Below are 9 crystals that contain titanium with their mean nearest-neighbour distance, density and formation energy. All values were calculated with PET-OMat-S using UPET 0.3.1.

| crystal | mean nearest-neighbour distance (Å) | density (g/cm³) | formation energy (eV/atom) |
|---|---|---|---|
| TiRh4W (F-43m) | 2.6722 | 11.7 | -0.0170 |
| Hf2TiN3 (P2/m) | 2.2073 | 11.2 | -1.7871 |
| TiWN2 (P-3m1) | 2.1588 | 10.8 | -0.9281 |
| Ti2TaCo3Ge3 (Amm2) | 2.4652 | 8.9 | -0.5170 |
| TiTaSi2 (Pmc2_1) | 2.4973 | 7.8 | -0.6178 |
| Ti3Co4Rh (R-3m) | 2.4227 | 7.8 | -0.3861 |
| Ti3TaN4 (P-3m1) | 2.1682 | 7.7 | -1.3804 |
| TiCuSn (P6_3mc) | 2.6465 | 7.4 | -0.2232 |
| Ti2SiSn (Pmmm) | 2.7505 | 5.8 | -0.2918 |

At -0.0170 eV/atom, the formation energy of TiRh4W is the highest formation energy here. The lowest formation energy is that of Hf2TiN3, at -1.7871 eV/atom. On the whole, a larger mean nearest-neighbour distance goes along with a higher formation energy in this table. Hf2TiN3 doesn't follow this tendency: its mean nearest-neighbour distance is larger than that of TiWN2 (2.2073 Å against 2.1588 Å), yet its formation energy is lower (-1.7871 eV/atom against -0.9281 eV/atom). A further case is TiTaSi2 compared with Ti3Co4Rh. With 2.4973 Å against 2.4227 Å, the mean nearest-neighbour distance of TiTaSi2 is larger, yet its formation energy is lower: -0.6178 eV/atom for TiTaSi2 and -0.3861 eV/atom for Ti3Co4Rh. The mean formation energy is -1.3652 eV/atom across the 3 crystals that contain nitrogen, compared with -0.3422 eV/atom across the others.